## Table of defect formation energy, outward shift of the neighbours and maximum shift of a host atom for hafnium vacancies in crystals that contain nitrogen

The table lists defect formation energy, outward shift of the neighbours and maximum shift of a host atom for 11 hafnium vacancies in crystals that contain nitrogen, calculated with MACE-MPA-0 in MACE.

```
crystal   crystal structure                                                                                defect  defect formation energy (eV)  mean outward shift of neighbours (Å)  max. shift of a host atom (Å)
HfNbN2                P-3m1                                                          Hf vacancy, cell of 31 atoms                           2.9                                 0.058                           0.08
HfNb3N4               P-6m2                                                          Hf vacancy, cell of 31 atoms                           2.1                                 0.041                           0.05
Zr2Hf2N3                R3m  Hf vacancy (3-fold site), −0.8% biaxial strain in the (0001) plane, cell of 27 atoms                           2.5                                 0.034                           0.09
Hf2N2O               I4/mmm                                                          Hf vacancy, cell of 24 atoms                           9.2                                 0.222                           0.28
Hf2TiC2N               I4mm                                    Hf vacancy (next to 5 C and 1 N), cell of 29 atoms                           6.7                                 0.073                           0.12
Hf4C3N                Pm-3m                                            Hf vacancy (next to 6 C), cell of 31 atoms                           7.6                                 0.069                           0.07
ZrHfN2                P-3m1                                            Hf vacancy (site 2 of 2), cell of 35 atoms                           1.9                                 0.099                           0.11
Zr3HfCN3                R3m                                                          Hf vacancy, cell of 31 atoms                           3.5                                 0.123                           0.13
ZrHf4N5                R-3m                                            Hf vacancy (site 1 of 2), cell of 39 atoms                           2.4                                 0.093                           0.09
Zr2Hf3N5               R-3m                                            Hf vacancy (site 1 of 2), cell of 29 atoms                           2.3                                 0.112                           0.12
ZrHfTiN3               I4mm                                                          Hf vacancy, cell of 29 atoms                           2.8                                 0.094                           0.18
```

On the whole, outward shift of the neighbours follows maximum shift of a host atom. Entries with a larger maximum shift of a host atom mostly show a larger outward shift of the neighbours. The tendency does not hold for the Hf vacancy in Zr2Hf2N3 compared with the Hf vacancy in Hf4C3N. Although the maximum shift of a host atom of the Hf vacancy in Zr2Hf2N3 is larger (0.09 Å against 0.07 Å), its outward shift of the neighbours, 0.034 Å, is smaller than the 0.069 Å of the Hf vacancy in Hf4C3N. Outward shift of the neighbours ranges from 0.034 Å for the Hf vacancy in Zr2Hf2N3 to 0.222 Å for the Hf vacancy in Hf2N2O. The defects carry no charge, and the pure elements serve as the reservoirs for exchanged atoms.